The band gap and mean nearest-neighbour distance of single layers that contain selenium

Here I collect 11 single layers that contain selenium together with their band gap and mean nearest-neighbour distance. All values come from my own rev-vdW-DF2 calculations in VASP 6.6.1.

| crystal | band gap (eV) | mean nearest-neighbour distance (Å) |
|---|---|---|
| MnPSe3 | 0.0 | 2.3217 |
| Ga4TeSeS2 | 1.3 | 2.4458 |
| Ga2InSe3 | 1.6 | 2.5231 |
| TiSnTe2Se2 | 0.0 | 2.6643 |
| ScGeSbSe4 | 0.7 | 2.6982 |
| Sn2Pb2Se5S | 0.0 | 2.7512 |
| SnBi2Se4 | 0.0 | 2.8800 |
| Sb2TeSe2 | 0.7 | 2.9224 |
| Ge2Sb4Te7Se | 0.5 | 2.9352 |
| SnSb2Te2Se2 | 0.2 | 2.9417 |
| InSbTe2Se | 0.5 | 2.9447 |

In this set, the band gap and the mean nearest-neighbour distance appear to vary independently of each other.